Comparing density and volume per atom across crystals that contain oxygen

To get a feel for how such data can be read, we start from a table of 16 crystals that contain oxygen. Their density and volume per atom were calculated with PBE in VASP 6.6.1. The values of mean atomic mass are not outcomes of the calculations but follow from the formula of each crystal.

```
crystal	density (g/cm³)	mean atomic mass (u)	volume per atom (Å³)
Dy3O2 (P4/mmm)	7.8	103.90	22.25
La2O (Fmmm)	6.9	97.94	23.58
TaNbO (I-4m2)	9.0	96.62	17.79
Bi2TeO4 (I4mm)	7.9	87.08	18.27
Eu2O3 (P-3m1)	7.9	70.38	14.74
Sb2TeO4 (Cmmm)	5.9	62.16	17.42
CdSb2O4 (P-1)	5.8	59.99	17.08
GeSnO2 (P4mm)	5.5	55.83	16.83
Zn3SnO3 (P6/mmm)	5.2	51.84	16.68
SnO2 (F-43m)	4.1	50.24	20.33
Zn4SeO3 (P6_3mc)	5.5	48.56	14.67
Zn3O2 (R-3m)	6.6	45.63	11.48
BeCdO2 (P2_1)	5.8	38.36	10.90
SbO4 (P4/mmm)	4.8	37.15	12.75
Na2SrO2 (P2_1/m)	3.5	33.12	15.63
Na2Al2O (P-3m1)	2.3	23.19	16.56
```

As a rule of thumb for this table, a larger volume per atom mostly comes with a higher mean atomic mass, even if not every pair of crystals follows it. Not every pair follows the trend, however. SnO2 has a larger volume per atom than Eu2O3, with 20.33 Å³ compared with 14.74 Å³, but its mean atomic mass of 50.24 u is lower than the 70.38 u of Eu2O3.

It is common for PBE to give slightly larger volumes than measured, which in turn makes the densities slightly too low.